# Minimum optical phonon frequency, transverse speed of sound and mean nearest-neighbour distance in a set of crystals that contain manganese

This table collects calculated minimum optical phonon frequency, transverse speed of sound and mean nearest-neighbour distance for 9 crystals that contain manganese, obtained with MEAM in LAMMPS.

```
crystal             min. optical phonon at Γ (cm⁻¹)  transverse speed of sound (km/s)  mean nearest-neighbour distance (Å)
Mn2Co3Ni3 (P-4m2)                               140                             2.909                                2.513
Mn2CoNi5 (Pmmm)                                 142                             2.929                                2.506
MnFeCoNi5 (Pmm2)                                141                             3.083                                2.506
MnFeCo3Ni3 (P-4m2)                              141                             3.035                                2.505
MnFe2CoNi8 (Pmm2)                               102                             3.167                                2.504
MnFe4Ni11 (Cm)                                   75                             3.076                                2.501
MnCo3 (Pmmm)                                    132                             2.907                                2.495
MnCoNi2 (Pmmm)                                  135                             2.918                                2.483
MnFe4Co3 (Pm)                                    64                             2.832                                2.401
```

Among these crystals, the mean nearest-neighbour distance is largest for Mn2Co3Ni3 (2.513 Å) and smallest for MnFe4Co3 (2.401 Å). Crystals with a higher minimum optical phonon frequency mostly have a larger mean nearest-neighbour distance as well. The tendency does not hold for MnCoNi2 and MnFe2CoNi8. Although the minimum optical phonon frequency of MnCoNi2 is higher (135 cm⁻¹ against 102 cm⁻¹), its mean nearest-neighbour distance is smaller (2.483 Å against 2.504 Å).

Whether all of these crystals can be made is not shown by the calculations, and some exist only on paper.